**Computed mean nearest-neighbour distance, formation energy and density of selected crystals that contain oxygen**

The following 11 crystals that contain oxygen were calculated with SevenNet-0+D3(BJ), using SevenNet 0.13.0. For each crystal the table shows the mean nearest-neighbour distance, formation energy and density.

```
crystal      structure  mean nearest-neighbour distance (Å)  formation energy (eV/atom)  density (g/cm³)
ZrHf2O6          P-3m1                                 2.18                       −3.53             9.23
Ti2SnPb3O9        Cmmm                                 2.12                       −2.09             8.46
LiTa2CuO6           R3                                 1.97                       −2.41             8.07
Ba2TiSnO6        Fm-3m                                 2.18                       −2.80             6.55
Sr2ZrHfO6        Fm-3m                                 2.24                       −3.40             6.29
CaTaSbO6         F-43m                                 2.05                       −2.39             6.00
Sr4Zr3SnO12       P4/m                                 2.19                       −3.12             5.56
SnSiO4          C222_1                                 1.69                       −2.12             3.74
KCdHCO3          P-6m2                                 1.67                       −1.22             3.62
Si2N2O          Cmc2_1                                 1.67                       −1.75             2.79
TiSi3O8             P3                                 1.64                       −2.86             2.06
```

Crystals with a higher density mostly have a larger mean nearest-neighbour distance as well, though this is a tendency and not a strict rule. The trend does not hold for LiTa2CuO6 and Sr4Zr3SnO12. The density is 8.07 g/cm³ for LiTa2CuO6 and 5.56 g/cm³ for Sr4Zr3SnO12, while the mean nearest-neighbour distance is 1.97 Å and 2.19 Å respectively, so the mean nearest-neighbour distance of LiTa2CuO6 is smaller. The mean nearest-neighbour distance ranges from 1.64 Å for TiSi3O8 to 2.24 Å for Sr2ZrHfO6.